Calculated maximum atomic spin moment and gap between filled and empty levels of magnesium vacancies

This page collects maximum atomic spin moment and gap between filled and empty levels for 9 magnesium vacancies. All values come from LAK calculations in VASP. A relaxation with PBEsol provides the crystal structures for these calculations.

\begin{tabular}{lrrrr}
\hline
crystal & crystal structure & defect & max. spin moment of an atom (μB) & gap between filled and empty levels (eV) \\
\hline
Mg2Ti3O8 & P6\_3mc & Mg vacancy (4-fold site), cell of 25 atoms & 0.584 & 0.869 \\
MgZnGeO4 & Imma & Mg vacancy, cell of 27 atoms & 0.372 & 0.000 \\
MgGeO3 & R-3 & Mg vacancy, cell of 39 atoms & 0.307 & 0.036 \\
MgS & P6\_3mc & Mg vacancy (site 2 of 4), cell of 47 atoms & 0.320 & 0.065 \\
MgZnO2 & R-3m & Mg vacancy, +2.4\% biaxial strain in the (0001) plane, cell of 27 atoms & 0.178 & 0.000 \\
Mg2SiGeO6 & R3 & Mg vacancy (site 1 of 2), cell of 39 atoms & 0.306 & 0.017 \\
KMgF3 & cubic perovskite & Mg vacancy, cell of 39 atoms & 0.214 & 0.000 \\
Mg2ZnO3 & C2/m & Mg vacancy (site 1 of 2), cell of 23 atoms & 0.295 & 0.000 \\
Cs2Mg2I3Br3 & P-6m2 & Mg vacancy, cell of 29 atoms & 0.335 & 0.174 \\
\hline
\end{tabular}

In most cases, a larger maximum atomic spin moment goes together with a larger gap between filled and empty levels. Compare the Mg vacancy in MgZnGeO4 with the Mg vacancy in MgGeO3: the Mg vacancy in MgZnGeO4 has the larger maximum atomic spin moment, 0.372 μB against 0.307 μB, while its gap between filled and empty levels of 0.000 eV is smaller than the 0.036 eV of the Mg vacancy in MgGeO3.